The table below lists the outward shift of the neighbours, gap between filled and empty levels and defect formation energy of 10 point defects in crystals that contain zinc, calculated with PBEsol in the unnamed plane-wave code.

| crystal | crystal structure | defect | mean outward shift of neighbours (Å) | gap between filled and empty levels (eV) | defect formation energy (eV) |
|---|---|---|---|---|---|
| Mg3Zn2O5 | R-3m | Mg-on-Zn antisite, cell of 40 atoms | -0.02 | 2.554 | -2.86 |
| Zn4SeS3 | P-43m | Se vacancy, cell of 31 atoms | -0.39 | 2.105 | 3.51 |
| MgZnO2 | R-3m | O vacancy, cell of 63 atoms | -0.05 | 1.834 | 5.12 |
| MgZn6Te2Se5 | R3m | Se vacancy (site 3 of 5), cell of 41 atoms | -0.28 | 0.403 | 3.63 |
| Zn3CdHg3Te7 | R3m | Zn-on-Hg antisite (site 2 of 3), cell of 42 atoms | -0.15 | 0.047 | -0.54 |
| ZnHgSeS | R3m | Hg vacancy (site 2 of 4), cell of 47 atoms | -0.37 | 0.000 | 1.41 |
| MgZn6Te7 | R3m | Zn vacancy (site 2 of 6), cell of 41 atoms | -0.20 | 0.000 | 2.31 |
| ZnCdTe2 | Cm | Zn vacancy (site 1 of 2), cell of 31 atoms | -0.19 | 0.000 | 2.27 |
| ZnHg2Te3 | C2 | Zn vacancy, cell of 23 atoms | -0.09 | 0.000 | 1.47 |
| ZnHg3Se2S2 | Pmm2 | Zn vacancy, cell of 31 atoms | -0.09 | 0.000 | 2.79 |

The defect formation energy ranges from -2.86 eV for the Mg-on-Zn antisite in Mg3Zn2O5 up to 5.12 eV for the O vacancy in MgZnO2. The outward shift of the neighbours does not appear to follow the defect formation energy in any clear way across this table.

Here the defects are neutral, and any atoms added or removed are exchanged with the pure elements when computing their energies.